Calculated densities of states near the Fermi level are given for 7 crystals of space group Amm2 that contain boron. The calculations were done with r2SCAN in the unnamed plane-wave code. Unlike the other columns, the mean atomic mass is taken from the formula. No calculation is needed for it.

| crystal | DOS within 0.2 eV of the Fermi level (states/eV per atom) | mean atomic mass (u) |
|---|---|---|
| Ti6BC3 | 0.80 | 33.40 |
| Mo6BC3 | 0.54 | 62.25 |
| V6BC3 | 0.48 | 35.25 |
| ScNb2VB4 | 0.44 | 40.62 |
| Nb6BC3 | 0.40 | 60.43 |
| TiNbB2 | 0.38 | 40.60 |
| VMnB2 | 0.35 | 31.88 |

No clear tendency links the mean atomic mass to the density of states near the Fermi level in these data.